### Data set on crystals of space group P-3m1, with minimum direct gaps

For 8 crystals of space group P-3m1, minimum direct gaps were calculated with RPBE in SIESTA and are given in the table. The crystal structures had been relaxed with PBEsol beforehand. The mean atomic mass came from the formula, not from the calculations.

| crystal | minimum direct gap (eV) | mean atomic mass (u) |
|---|---|---|
| GaInCu2O4 | 1.10 | 47 |
| AlInCu2O4 | 1.42 | 42 |
| LaLuO3 | 3.23 | 72 |
| LuScO3 | 4.00 | 54 |
| La2O3 | 4.11 | 65 |
| LuYO3 | 4.44 | 62 |
| Y2O3 | 4.80 | 45 |
| K2GeF6 | 6.29 | 29 |

No clear relation between minimum direct gap and mean atomic mass was found in this table. Of the crystals listed, K2GeF6 had the largest minimum direct gap, 6.29 eV, and GaInCu2O4 the smallest minimum direct gap, 1.10 eV.